None of the numbers in this table were measured. They are the work function, mean nearest-neighbour distance and surface energy of 15 films that contain silicon, computed with r2SCAN in the unnamed plane-wave code.

| crystal | crystal structure | film | work function (eV) | mean nearest-neighbour distance (Å) | surface energy (J/m²) |
|---|---|---|---|---|---|
| Y2AlSi2(100) | Immm | 10.2 Å | 3.568 | 2.673 | 1.5 |
| ThGaSi(100) | I-4m2 | 4.2 Å | 3.620 | 2.625 | 1.3 |
| SrSi2(001) | P4_332 | 8.1 Å | 3.582 | 2.596 | 0.9 |
| ThPd2Si2(100) | I4/mmm | 6.3 Å | 4.120 | 2.554 | 1.8 |
| ZrSi(100) | Pnma | 3.5 Å | 2.928 | 2.554 | 2.4 |
| LaCu2Si2(100) | I4/mmm | 6.2 Å | 3.865 | 2.522 | 1.6 |
| TiSiGe(001) | C2/c | 8.6 Å | 3.788 | 2.514 | 1.8 |
| ZrTiSi2(010) | Pmn2_1 | 13.5 Å | 2.524 | 2.512 | 2.5 |
| RuSi(001) | P2_13 | 7.0 Å | 4.662 | 2.405 | 2.3 |
| PtSi(100) | Pnma | 8.4 Å | 5.008 | 2.380 | 1.6 |
| YNi2Si2(100) | I4/mmm | 5.9 Å | 4.206 | 2.373 | 1.9 |
| FeSi(110) | CsCl type | 9.7 Å | 4.976 | 2.330 | 1.9 |
| NiSi2(110) | fluorite | 3.8 Å | 4.517 | 2.285 | 1.4 |
| VCoSi(110) | half-Heusler | 5.7 Å | 4.502 | 2.257 | 3.0 |
| SiC(11-20) | R3m | 7.7 Å | 4.947 | 1.751 | 3.0 |

No crystal here exceeds PtSi(100) in work function, which reaches 5.008 eV, and none falls below ZrTiSi2(010), at 2.524 eV. On the whole, the work function and the mean nearest-neighbour distance move in opposite directions: where the work function is larger, the mean nearest-neighbour distance is usually smaller.

The tendency does not hold everywhere. Compared with ZrTiSi2(010), ThGaSi(100) has a larger work function (3.620 eV against 2.524 eV) but a larger mean nearest-neighbour distance (2.625 Å against 2.512 Å). The crystals FeSi(110) and SiC(11-20) have nearly the same work function, 4.976 eV and 4.947 eV, yet their mean nearest-neighbour distance differs clearly: 2.330 Å against 1.751 Å.